# Calculated surface energy, work function and maximum atomic spin moment of films that contain tellurium

Using Quantum ESPRESSO with PBE, we computed surface energy, work function and maximum atomic spin moment for 12 films that contain tellurium. The values follow.

| crystal | crystal structure | film | surface energy (J/m²) | work function (eV) | max. spin moment of an atom (μB) |
|---|---|---|---|---|---|
| MnCdTe2(11-20) | P-3m1 | 6.4 Å | 0.29 | 4.880 | 4.31 |
| Cr3Te4(001) | C2/m | 6.1 Å | 0.72 | 4.764 | 2.78 |
| MnZnTe2(10-10) | P-3m1 | 7.1 Å | 0.21 | 4.786 | 4.16 |
| MnFeTe2(10-10) | P-3m1 | 7.2 Å | 0.53 | 4.505 | 3.53 |
| CrGeTe2(100) | Pnnm | 13.6 Å | 0.30 | 4.450 | 3.65 |
| MnTe(10-10) | NiAs type | 7.3 Å | 0.39 | 4.608 | 3.83 |
| CoTe2(001) | Pnnm | 5.9 Å | 0.55 | 4.725 | 0.75 |
| CrFeTe2(010) | Imm2 | 17.1 Å | 0.62 | 4.582 | 3.53 |
| Fe2TeSe(11-20) | P-6m2 | 6.0 Å | 0.53 | 4.983 | 2.43 |
| MnTe2(001) | Pa-3 | 6.4 Å | 0.24 | 4.703 | 3.68 |
| MnCrTe2(11-20) | R3m | 4.4 Å | 0.27 | 4.553 | 4.20 |
| CrTe(001) | rock salt | 8.6 Å | 0.31 | 3.876 | 3.79 |

A larger maximum atomic spin moment mostly goes with a lower surface energy. An exception: CrFeTe2(010) has the larger maximum atomic spin moment (3.53 μB against 2.43 μB for Fe2TeSe(11-20)) but a higher surface energy (0.62 J/m² against 0.53 J/m²). For the 6 entries that contain manganese, the mean maximum atomic spin moment comes to 3.95 μB, compared with 2.82 μB for the rest. With 4.31 μB, MnCdTe2(11-20) tops the table in maximum atomic spin moment. At the bottom is CoTe2(001), with 0.75 μB.